For 10 crystals of space group I-42m, the volume per atom and elastic constant C11 were calculated with PBE, using the unnamed plane-wave code, and are given below. The mean atomic mass was obtained from the formula of each crystal, not from the calculations.

| crystal | volume per atom (Å³) | mean atomic mass (u) | C11 (GPa) |
|---|---|---|---|
| MgBe3O4 | 8.13 | 14 | 277.34 |
| CaBe3O4 | 8.93 | 16 | 267.63 |
| Be3CoO4 | 8.12 | 19 | 284.63 |
| ZnBe3O4 | 8.14 | 20 | 287.26 |
| Be3CdO4 | 8.95 | 25 | 264.44 |
| Be3HgO4 | 9.21 | 36 | 250.77 |
| Na3BiO4 | 17.64 | 43 | 48.16 |
| GaCd2CuS4 | 22.41 | 61 | 79.36 |
| Li2CdGeSe4 | 25.20 | 64 | 50.36 |
| CdAg2GeSe4 | 27.29 | 90 | 58.08 |

Where the volume per atom was larger, the elastic constant C11 was usually lower. The tendency did not hold for CdAg2GeSe4 and Na3BiO4. CdAg2GeSe4 had a volume per atom of 27.29 Å³ and an elastic constant C11 of 58.08 GPa, while Na3BiO4 had 17.64 Å³ and 48.16 GPa, so the larger volume per atom came with the higher elastic constant C11.

The highest elastic constant C11 in the table, 287.26 GPa, was found for ZnBe3O4. The lowest, 48.16 GPa, was found for Na3BiO4. Of the crystals in the table, 6 contain beryllium. Their elastic constant C11 averaged 272.01 GPa, whereas the others averaged 58.99 GPa. With PBE, volumes tend to come out slightly too large, and densities correspondingly slightly too low.